The table lists the electron affinity and ionisation energy of 10 films with (11-20) faces, calculated with r2SCAN+D3(BJ) in VASP. All crystal structures were relaxed beforehand with PBEsol.

| crystal | crystal structure | film | electron affinity (eV) | ionisation energy (eV) |
|---|---|---|---|---|
| CdSe(11-20) | wurtzite | 10.8 Å | 4.2 | 6.0 |
| CdHgTeS(11-20) | P3m1 | 8.7 Å | 4.3 | 5.7 |
| Al2SbP(11-20) | P3m1 | 8.2 Å | 3.8 | 5.3 |
| Al3GaSb4(11-20) | R3m | 6.5 Å | 4.9 | 5.0 |
| InSb(11-20) | wurtzite | 9.2 Å | 3.7 | 5.0 |
| GaInSb2(11-20) | P3m1 | 8.9 Å | 3.8 | 5.0 |
| Al2CS(11-20) | P3m1 | 8.6 Å | 3.2 | 4.8 |
| Si2PbC3(11-20) | P3m1 | 9.9 Å | 3.8 | 4.3 |
| NaSnN(11-20) | P6_3mc | 6.6 Å | 2.6 | 3.5 |
| Sr2PH(11-20) | P3m1 | 8.8 Å | 1.7 | 3.3 |

- CdSe(11-20) has the highest ionisation energy of all entries, 6.0 eV, while Sr2PH(11-20) has the lowest ionisation energy, 3.3 eV.
- For most pairs of crystals in the table, the one with the larger electron affinity also has the higher ionisation energy.
- Although the electron affinity of Al3GaSb4(11-20) (4.9 eV) is larger than that of CdSe(11-20) (4.2 eV), the ionisation energy of Al3GaSb4(11-20) (5.0 eV) is lower than that of CdSe(11-20) (6.0 eV).
- Si2PbC3(11-20) and InSb(11-20) also depart from the trend. Si2PbC3(11-20) has the larger electron affinity (3.8 eV against 3.7 eV) but the lower ionisation energy (4.3 eV against 5.0 eV).